## Crystals that contain fluorine: volume per atom and density

Calculations with MACE-MPA-0 in MACE 0.3.16 provided the volume per atom and density of the 15 crystals that contain fluorine in the table. The mean atomic mass in the table is determined by the composition alone and is not an output of the calculations.

\begin{tabular}{lrrr}
\hline
crystal & volume per atom (Å³) & mean atomic mass (u) & density (g/cm³) \\
\hline
RbF (rock salt) & 23.39 & 52.2 & 3.71 \\
PbClF (P4/nmm) & 21.31 & 87.2 & 6.80 \\
RbF (CsCl type) & 20.60 & 52.2 & 4.21 \\
Sn3PO4F3 (R3) & 18.67 & 46.2 & 4.11 \\
K4CrPtF12 (R-3m) & 17.58 & 35.1 & 3.31 \\
CrCoCl2F2 (Cmmm) & 16.45 & 36.6 & 3.70 \\
CrInF5 (Immm) & 16.02 & 37.4 & 3.88 \\
Al2InF9 (P4/mmm) & 14.55 & 28.3 & 3.23 \\
CoF3 (ReO3 type) & 14.47 & 29.0 & 3.33 \\
Cd2HgF6 (P-3m1) & 14.31 & 59.9 & 6.95 \\
CaF2 (fluorite) & 14.11 & 26.0 & 3.06 \\
NaAsF6 (R-3) & 14.09 & 26.5 & 3.12 \\
KNiF3 (I4/mcm) & 13.48 & 31.0 & 3.81 \\
FeF2 (rutile) & 12.95 & 31.3 & 4.01 \\
Mg3FeF8 (Cmmm) & 11.82 & 23.4 & 3.29 \\
\hline
\end{tabular}

With 23.39 Å³, the volume per atom of RbF (rock salt) is the largest in the set. With 11.82 Å³, that of Mg3FeF8 is the smallest. A larger volume per atom is mostly accompanied by a higher mean atomic mass in this table. An exception is K4CrPtF12: its volume per atom is larger than that of Cd2HgF6 (17.58 Å³ against 14.31 Å³), yet its mean atomic mass is lower (35.1 u against 59.9 u). Cd2HgF6 and CaF2 have nearly the same volume per atom (14.31 Å³ and 14.11 Å³) but clearly different values of mean atomic mass (59.9 u and 26.0 u).